Crystals that contain hafnium: formation energy and mean nearest-neighbour distance

Using Quantum ESPRESSO with PBEsol, the formation energy and mean nearest-neighbour distance were calculated for 9 crystals that contain hafnium, and the results are collected in the table below. The mean atomic mass is included for comparison. It is found from the formula rather than from the calculations.

```
crystal,structure,formation energy (eV/atom),mean nearest-neighbour distance (Å),mean atomic mass (u)
HfMoN,P3m1,-0.9281,2.1427,96.15
Hf2SiN4,R3m,-1.4353,1.8693,63.01
ZrHf3C2N2,Pm,-1.5339,2.2736,84.84
KHf2AlO6,P4/mmm,-2.5080,2.1493,51.91
HfTiSi4,P2/c,-0.6208,2.5544,56.45
Hf2ZnSi,P4/mmm,-0.3492,2.8176,112.61
ZrHfSiPbO8,I-4m2,-2.5947,1.8786,52.75
ZrHfO4,Pmc2_1,-3.3955,1.9865,55.62
HfNb2CN2,I4/mmm,-1.1903,2.2072,67.39
```

Crystals with a higher formation energy mostly have a larger mean nearest-neighbour distance as well, although this is a tendency and not a strict rule. An exception is HfMoN: its formation energy is higher than that of ZrHf3C2N2 (−0.9281 eV/atom against −1.5339 eV/atom), yet its mean nearest-neighbour distance is smaller (2.1427 Å against 2.2736 Å).